None of the values in this table are measured. The density and mean nearest-neighbour distance of these 10 crystals of space group P6_3/mmc that contain manganese come from SevenNet-l3i5 calculations carried out in SevenNet 0.13.0.

| crystal | density (g/cm³) | mean nearest-neighbour distance (Å) |
|---|---|---|
| MnRuGe | 9.306 | 2.51 |
| Mn3Sn | 8.257 | 2.58 |
| YMnO3 | 4.885 | 2.02 |
| Mn3Ge | 8.150 | 2.53 |
| MnAlNi | 6.346 | 2.42 |
| MnNiGe | 8.216 | 2.44 |
| TaMn2 | 12.232 | 2.51 |
| MnSbO3 | 5.527 | 2.05 |
| ScMnO3 | 4.241 | 1.99 |
| ZrMn2 | 7.750 | 2.59 |

You will see that density and mean nearest-neighbour distance tend to rise together: where the density is higher, the mean nearest-neighbour distance is mostly larger as well. A counterexample is MnRuGe, which has a higher density than ZrMn2 (9.306 g/cm³ against 7.750 g/cm³) and still a mean nearest-neighbour distance that is smaller (2.51 Å against 2.59 Å). If we sort the table by mean nearest-neighbour distance, ZrMn2 comes out on top with 2.59 Å and ScMnO3 at the bottom with 1.99 Å.